For 17 crystals of space group I-42d, the mean nearest-neighbour distance and band gap listed here were obtained from calculations with r2SCAN+rVV10, carried out in the unnamed code. The mean atomic mass is not a result of the calculations. It follows directly from the chemical formula.

```
crystal  mean nearest-neighbour distance (Å)  band gap (eV)  mean atomic mass (u)
NaPN2                                 1.8256            5.3                  20.5
LiAlS2                                2.2984            3.9                  24.5
LiGaS2                                2.3113            3.6                  35.2
LiYS2                                 2.5110            3.3                  40.0
ScAlN2                                1.9553            3.1                  25.0
LiInS2                                2.4310            2.7                  46.5
MgZnTe2                               2.6796            2.4                  86.2
AgPN2                                 1.8264            2.4                  41.7
MgCdTe2                               2.7938            2.1                  98.0
CuPN2                                 1.7564            2.1                  30.6
MgSiP2                                2.3218            1.5                  28.6
MgSiAs2                               2.4178            1.4                  50.6
MgGeAs2                               2.4745            1.3                  61.7
GeSn2N4                               1.9082            1.0                  52.3
HgZnTe2                               2.6815            0.6                 130.3
AgInTe2                               2.7826            0.6                 119.5
InAgSe2                               2.6082            0.4                  95.2
```

The values of mean nearest-neighbour distance lie between 1.7564 Å, found for CuPN2, and 2.7938 Å, found for MgCdTe2. As a rule, the mean nearest-neighbour distance and the mean atomic mass rise together in this table, although individual crystals may depart from this. The tendency does not hold for LiYS2 and GeSn2N4. With a mean nearest-neighbour distance of 2.5110 Å, LiYS2 lies above GeSn2N4 at 1.9082 Å, yet the mean atomic mass of LiYS2 is lower, with 40.0 u against 52.3 u. Down one group of the periodic table, with all other elements unchanged, the mean nearest-neighbour distance rises steadily: LiAlS2 2.2984 Å, LiGaS2 2.3113 Å, LiInS2 2.4310 Å.